### Films that contain zinc: ionisation energy and electron affinity

Listed are 13 films that contain zinc together with their ionisation energy and electron affinity. The values were calculated in VASP with LDA. The crystal structures had been relaxed with PBEsol before these calculations were performed.

```
crystal            crystal structure                     film  ionisation energy (eV)  electron affinity (eV)
ZnGeN2(11-20)                    R3m                    6.4 Å                    5.93                     5.1
ZnCuO2(110)                        –   8 Å, Cu at the surface                    5.15                     5.1
Ti3Zn2O8(0001)                  R-3m                   14.1 Å                    6.91                     4.8
ZnCd2SeS2(100)                 I-4m2                    8.1 Å                    5.92                     4.5
ZnCdSe2(11-20)                   R3m                    8.3 Å                    5.92                     4.4
ZnSe(10-10)                 wurtzite                   13.8 Å                    5.84                     4.3
Mg5Zn5Te6S4(110)                   –   11 Å, S at the surface                    5.64                     4.2
Mg5Zn5Te6Se4(110)                  –  11 Å, Se at the surface                    5.72                     4.1
Zn3SeS2(100)                    Imm2                    7.7 Å                    6.12                     3.9
MgZnSe2(11-20)                  P3m1                    6.1 Å                    6.16                     3.8
MgZnO2(10-10)                   R-3m                    5.2 Å                    4.38                     3.7
MgZnTe2(110)                       –  11 Å, Te at the surface                    5.66                     3.7
Zn2SeS(11-20)                   P3m1                    3.9 Å                    6.35                     3.5
```

The ionisation energy ranges from 4.38 eV for MgZnO2(10-10) to 6.91 eV for Ti3Zn2O8(0001). The ionisation energy does not appear to follow the electron affinity in any systematic way for the crystals listed here.